**Calculated Fermi velocity and density of states near the Fermi level for crystals of two elements**

Here we look at 14 crystals of two elements. The table shows their Fermi velocity and density of states near the Fermi level. We calculated these values with PBE+SOC, using FLEUR MaX-R8.1. The structures used here were not relaxed with the same method. They were relaxed beforehand with PBEsol.

```
crystal	structure	mean Fermi velocity (×10⁵ m/s)	DOS within 0.2 eV of the Fermi level (states/eV per atom)
YTe	WC type	2.710	1.324
ZrCu	P4/nmm	4.721	0.591
PtTe	WC type	4.930	0.575
WMo3	P2/m	7.085	0.568
InP	rock salt	7.204	0.529
ScS	rock salt	7.421	0.512
NbMo2	I4/mmm	7.485	0.498
CuPt	WC type	6.676	0.441
NbW2	I4/mmm	7.893	0.399
MgCd	Fd-3m	12.293	0.373
TaW3	P4/mmm	7.740	0.368
ZnAu	R-3m	10.522	0.307
CuAu	P4/mmm	9.367	0.283
ZnAu	NiAs type	10.583	0.253
```

There is a tendency in the table. Crystals with a higher density of states near the Fermi level generally show a lower Fermi velocity. It holds for most crystals, but not necessarily for all. Take MgCd and CuAu as a counterexample. Their density of states near the Fermi level values are 0.373 states/eV per atom and 0.283 states/eV per atom. Their Fermi velocity values are 12.293 ×10⁵ m/s and 9.367 ×10⁵ m/s. So MgCd has the higher density of states near the Fermi level, but its Fermi velocity is higher. Likewise, InP and CuPt do not fit the tendency. The density of states near the Fermi level of InP, 0.529 states/eV per atom, is higher than the 0.441 states/eV per atom of CuPt. Even so, InP has the higher Fermi velocity. Its value is 7.204 ×10⁵ m/s, while CuPt has 6.676 ×10⁵ m/s. Take the 3 crystals that contain gold. Their density of states near the Fermi level averages 0.281 states/eV per atom. The other crystals average 0.562 states/eV per atom. The density of states near the Fermi level is highest for YTe. Its value is 1.324 states/eV per atom. The density of states near the Fermi level is lowest for ZnAu (NiAs type). Its value is 0.253 states/eV per atom. The density of states near the Fermi level hardly differs between MgCd (0.373 states/eV per atom) and TaW3 (0.368 states/eV per atom). The Fermi velocity differs clearly: 12.293 ×10⁵ m/s for MgCd, 7.740 ×10⁵ m/s for TaW3.